Computed mean nearest-neighbour distance and surface energy for films with (110) faces that contain nitrogen

We calculated the mean nearest-neighbour distance and surface energy of 17 films with (110) faces that contain nitrogen. The calculations used PET-OMAD-S and were run in UPET 0.3.1.

```
crystal,crystal structure,film,mean nearest-neighbour distance (Å),surface energy (J/m²)
AlN(110),zinc blende,4.6 Å,1.82,2.4
V2CN(110),P4/mmm,10.3 Å,1.99,1.0
TiN(110),rock salt,6.0 Å,1.99,3.1
Sc2Al2InN5(110),C2/m,11.7 Å,2.00,2.3
GaN(110),rock salt,7.5 Å,2.04,1.9
ZrTi2N3(110),I4/mmm,4.4 Å,2.07,1.3
HfTi2N3(110),I4/mmm,4.4 Å,2.07,1.4
HfTi2CN2(110),I4/mmm,6.6 Å,2.09,1.4
Sc2GaN3(110),I4/mmm,4.4 Å,2.10,1.1
ScN(110),rock salt,7.9 Å,2.14,3.0
Hf3TiC2N2(110),P4mm,9.1 Å,2.15,1.5
Ta2CN(110),Cmc2_1,12.4 Å,2.15,2.9
Hf3TiCN3(110),P4mm,6.8 Å,2.16,1.5
BaMg2N2(110),P2/m,5.4 Å,2.16,0.0
HfN(110),rock salt,12.8 Å,2.19,2.7
Zr2HfN3(110),I4/mmm,6.9 Å,2.21,1.4
Y4HfN5(110),I4/m,5.3 Å,2.21,1.8
```

The surface energy does not follow the mean nearest-neighbour distance in any clear way here. Of all crystals in the table, TiN(110) has the highest surface energy and BaMg2N2(110) the lowest.